# Computed values: lattice parameter a and band gap of crystals of space group Pm-3m that contain oxygen

This table holds calculated lattice parameter a and band gap for 8 crystals of space group Pm-3m that contain oxygen. The method was PBEsol, run in GPAW.

```json
[
  {"crystal": "Zr3TiO8", "a (Å)": 4.993, "band gap (eV)": 1.683},
  {"crystal": "Mg3CuO4", "a (Å)": 4.207, "band gap (eV)": 0.000},
  {"crystal": "Mg4Se3O", "a (Å)": 5.240, "band gap (eV)": 1.468},
  {"crystal": "Sr4Te3O", "a (Å)": 6.392, "band gap (eV)": 1.327},
  {"crystal": "Ca3SiO", "a (Å)": 4.667, "band gap (eV)": 0.000},
  {"crystal": "Ca3PbO", "a (Å)": 4.806, "band gap (eV)": 0.000},
  {"crystal": "ZnSn3O4", "a (Å)": 4.886, "band gap (eV)": 0.000},
  {"crystal": "CeHf3O8", "a (Å)": 5.136, "band gap (eV)": 2.110}
]
```

Here lattice parameter a and band gap mostly rise together. A larger lattice parameter a usually comes with a larger band gap. Sr4Te3O and Zr3TiO8 break the pattern. With 6.392 Å against 4.993 Å, Sr4Te3O has the larger lattice parameter a. Its band gap of 1.327 eV is smaller than the 1.683 eV of Zr3TiO8.